Table of volume per atom and elastic constant C33 for elemental crystals

Listed below are 19 elemental crystals with their volume per atom and elastic constant C33, all calculated in Quantum ESPRESSO 7.5 with PBEsol.

| crystal | structure | volume per atom (Å³) | C33 (GPa) |
|---|---|---|---|
| La | P6_3/mmc | 34.394 | 63 |
| Te | P3_121 | 31.742 | 91 |
| Te | P3_221 | 31.705 | 91 |
| Pb | hcp | 29.864 | 61 |
| In | I4/mmm | 25.477 | 51 |
| S | P3_221 | 24.760 | 120 |
| S | P3_121 | 24.757 | 120 |
| Hg | P6/mmm | 24.175 | 39 |
| Se | P3_221 | 24.004 | 104 |
| Mg | R-3m | 22.601 | 66 |
| Zr | P6/mmm | 22.189 | 206 |
| Hf | hcp | 21.624 | 208 |
| Cd | R-3m | 21.172 | 106 |
| Au | P6_3/mmc | 16.968 | 227 |
| Ag | P6_3/mmc | 16.697 | 191 |
| Ti | P6/mmm | 16.474 | 260 |
| Pd | hcp | 14.668 | 303 |
| Re | hcp | 14.554 | 712 |
| Tc | hcp | 13.986 | 589 |

Crystals with a larger volume per atom tend to have a lower elastic constant C33, though not in every case. Te (P3_121) runs against this: its volume per atom is larger than that of Hg (31.742 Å³ against 24.175 Å³), yet its elastic constant C33 is higher (91 GPa against 39 GPa). With almost equal volume per atom, 14.668 Å³ for Pd and 14.554 Å³ for Re, the two differ clearly in elastic constant C33: 303 GPa against 712 GPa.